Here we look at 9 crystals of space group R32 that contain oxygen. Their minimum direct gaps were calculated with GLLB-SC in GPAW and are given in the table. The crystal structures had been relaxed with PBE before these calculations. The mean atomic mass in the table is not a result of the calculations. It follows directly from the formula.

| crystal | mean atomic mass (u) | minimum direct gap (eV) |
|---|---|---|
| KBe2BO3F2 | 17.10 | 10.933 |
| ScAlO3 | 23.99 | 7.697 |
| CsBe2BO3F2 | 27.53 | 10.684 |
| ZrAl2PbO6 | 44.84 | 4.598 |
| ZnSnO3 | 46.42 | 2.797 |
| SnO2 | 50.24 | 4.821 |
| SiPbO3 | 56.66 | 2.258 |
| AlBiO3 | 56.79 | 2.682 |
| PbTiO3 | 60.61 | 1.760 |

Crystals with a larger minimum direct gap mostly have a lower mean atomic mass. The tendency does not hold everywhere. Compare CsBe2BO3F2 and ScAlO3: the minimum direct gap is 10.684 eV for CsBe2BO3F2 and 7.697 eV for ScAlO3, while the mean atomic mass is 27.53 u for CsBe2BO3F2 and 23.99 u for ScAlO3, so the mean atomic mass of CsBe2BO3F2 is higher. The 3 crystals that contain lead have a mean minimum direct gap of 2.872 eV, the others one of 6.602 eV.